# Table of band gap and ionisation energy for films with (010) faces

Using GPAW 26.7.0 and revPBE, we obtained the band gap and ionisation energy of 15 films with (010) faces, listed in the table that follows. We used structures that had previously been relaxed with PBEsol.

\begin{tabular}{lrrrr}
\hline
crystal & crystal structure & film & band gap (eV) & ionisation energy (eV) \\
\hline
Al3As2P(010) & Cc & 6.0 Å & 0.240 & 5.3 \\
Ga2InP3(010) & Imm2 & 5.9 Å & 0.277 & 5.3 \\
Ge3Sn3Te3SeS2(010) & Cm & 18.6 Å & 0.570 & 4.3 \\
Sc2GaN3(010) & Immm & 8.9 Å & 0.931 & 3.9 \\
GaIn2AsP2(010) & Imm2 & 8.2 Å & 1.090 & 4.9 \\
Na2CuF4(010) & P2\_1/c & 13.8 Å & 1.137 & 5.1 \\
Ga5As3P2(010) & Cm & 7.9 Å & 1.152 & 5.0 \\
AlGa3As2P2(010) & Cm & 7.9 Å & 1.184 & 5.2 \\
TiGeO4(010) & Cmmm & 12.9 Å & 1.433 & 7.6 \\
MgZn2O3(010) & Imm2 & 19.4 Å & 1.632 & 6.0 \\
Si2GeN4(010) & P2\_1/m & 5.9 Å & 1.730 & 6.0 \\
Al3SbAsP(010) & Cm & 4.1 Å & 1.874 & 5.3 \\
Al2SiGeO7(010) & Cm & 11.8 Å & 3.069 & 7.0 \\
ZrHfO4(010) & Pmmn & 7.1 Å & 3.553 & 5.6 \\
SiO2(010) & Pna2\_1 & 10.6 Å & 3.959 & 7.9 \\
\hline
\end{tabular}

Of all the entries, SiO2(010) reaches the largest band gap (3.959 eV), while Al3As2P(010) has the smallest band gap (0.240 eV). Crystals with a higher ionisation energy tend to have a larger band gap as well, though not necessarily without exceptions. One departure concerns Al3As2P(010) and GaIn2AsP2(010). With 5.3 eV, Al3As2P(010) has a higher ionisation energy than GaIn2AsP2(010) with 4.9 eV, but its band gap is smaller: 0.240 eV compared with 1.090 eV.